**Computed surface energy and mean nearest-neighbour distance of films with (11-20) faces**

For 15 films with (11-20) faces, the surface energy and mean nearest-neighbour distance given here were computed with PET-OMat-S, using UPET 0.3.1.

```
crystal          crystal structure   film  surface energy (J/m²)  mean nearest-neighbour distance (Å)
NiPt(11-20)                WC type  6.7 Å                   2.20                               2.5673
Zn5Se2S3(11-20)                R3m  3.9 Å                   0.25                               2.2973
IrRuSi4(11-20)                R-3m  7.7 Å                   1.27                               2.4118
TaAl(11-20)                   R-3m  7.3 Å                   1.80                               2.7618
MoP(11-20)                 WC type  6.5 Å                   2.27                               2.4085
CoRh(11-20)                   R-3m  4.0 Å                   2.28                               2.4623
CoAg(11-20)                WC type  6.7 Å                   0.95                               2.4819
Si3C(11-20)                   P3m1  8.4 Å                   0.67                               1.9977
YInP2(11-20)                  R-3m  8.0 Å                   0.76                               2.6145
TaN(11-20)                 WC type  7.3 Å                   2.61                               2.1430
HfWN2(11-20)                 P-6m2  8.8 Å                   1.97                               2.1202
Ga4InSb5(11-20)                R3m  6.6 Å                   0.42                               2.7044
CeAg2As2(11-20)              P-3m1  8.7 Å                   0.77                               2.6980
Hg2PBr(11-20)                  R3m  6.5 Å                   0.04                               2.4772
AlWN2(11-20)                  P3m1  6.0 Å                   1.56                               1.8829
```

The mean nearest-neighbour distance and the surface energy show no clear relation in this table. The 3 crystals that contain nitrogen have a mean surface energy of 2.05 J/m², while the remaining ones average 1.14 J/m².